Lattice parameter a and density of crystals with the rock-salt structure

The table lists 9 crystals with the rock-salt structure with their lattice parameter a and density. All values were calculated with optB88-vdW in SIESTA.

| crystal | a (Å) | density (g/cm³) |
|---|---|---|
| KI | 6.98 | 3.244 |
| KBr | 6.55 | 2.815 |
| KS | 6.39 | 1.815 |
| SrSe | 6.28 | 4.477 |
| KCl | 6.25 | 2.031 |
| YAs | 5.82 | 5.513 |
| ZrC | 4.72 | 6.530 |
| HfC | 4.65 | 12.589 |
| ZnO | 4.31 | 6.793 |

The table shows a trend. When the density is higher, the lattice parameter a is mostly smaller. Among the departures from this tendency is KI. Its density of 3.244 g/cm³ exceeds the 1.815 g/cm³ of KS, whereas its lattice parameter a (6.98 Å) is larger than the 6.39 Å found for KS. Of all crystals here, HfC has the highest density. Its value is 12.589 g/cm³. The lowest density belongs to KS, with 1.815 g/cm³.